For 10 films that contain selenium, we calculated the electron affinity and band gap using PBE+D3(BJ) as implemented in CP2K, and the results are collected here. All structures had been relaxed with PBE before these calculations.

```
crystal            crystal structure                    film  electron affinity (eV)  band gap (eV)
Bi2Se3(100)                     Pnma                   5.8 Å                    4.48          1.019
Zn5TeSe2S2(100)                I-4m2                   4.0 Å                    3.43          1.792
CdHg4TeSe4(010)                 Imm2                   9.0 Å                    4.65          0.602
ZnCdTeSe(11-20)                 P3m1                   4.3 Å                    3.13          2.478
Ga4CdAs4Se(11-20)                R3m                   8.2 Å                    3.97          1.146
Cu2GeSe3(100)                   Imm2                   4.0 Å                    4.11          0.654
ZnHgSe2(11-20)                  P3m1                   4.2 Å                    3.89          1.977
Cs2SeC2SN2(100)                    –  8 Å, Se at the surface                    1.47          3.804
ZnCdSe2(11-20)                  P3m1                   6.3 Å                    3.98          1.909
Zn2CdSe3(11-20)                 P3m1                   8.3 Å                    4.14          1.629
```

CdHg4TeSe4(010) shows the largest electron affinity in the table, at 4.65 eV, while Cs2SeC2SN2(100) shows the smallest, at 1.47 eV. As a general tendency, the electron affinity is smaller in crystals whose band gap is larger. Compare Bi2Se3(100) and Cu2GeSe3(100): the band gap is larger for Bi2Se3(100) (1.019 eV against 0.654 eV), while the electron affinity of Bi2Se3(100) is larger (4.48 eV against 4.11 eV).